The table lists the change in volume per atom and distance to the site's neighbours of 7 point defects in crystals that contain sulfur, calculated with RPBE in SIESTA 5.4.2.

| crystal | crystal structure | defect | change in volume (%) | mean distance to neighbours (Å) |
|---|---|---|---|---|
| CdHgTeS | Pmm2 | 25% Au, +2% biaxial strain in the (001) plane | −1.78 | 2.69 |
| ZnCd5Se5S | Cm | 20% Au | −1.53 | 2.67 |
| Cd2HgSeS2 | P3m1 | Al-doped, cell of 24 atoms | −1.04 | 2.44 |
| MgZn2SeS2 | P3m1 | As-doped, +1.5% biaxial strain in the (0001) plane, cell of 24 atoms | 0.64 | 2.49 |
| MgZn3S4 | Pmm2 | 6.25% P, +3% biaxial strain in the (001) plane | 0.71 | 2.49 |
| CdS | Imm2 | In-doped, −1% biaxial strain in the (110) plane, cell of 32 atoms | 1.12 | 2.59 |
| Cu2S3O12 | R-3 | Cd-doped, cell of 34 atoms | 3.29 | 2.34 |

- The largest change in volume per atom belongs to Cd-doped Cu2S3O12 and the smallest change in volume per atom to CdHgTeS with 25% Au.
- Where the distance to the site's neighbours is larger, the change in volume per atom is mostly smaller.
- For In-doped CdS and Al-doped Cd2HgSeS2 the order is different: In-doped CdS has the larger distance to the site's neighbours (2.59 Å versus 2.44 Å), while its change in volume per atom (1.12 %) is larger than that of Al-doped Cd2HgSeS2 (−1.04 %).
- Of the entries, 4 contain cadmium. Their mean change in volume per atom is −0.81 %, compared with 1.55 % for the others.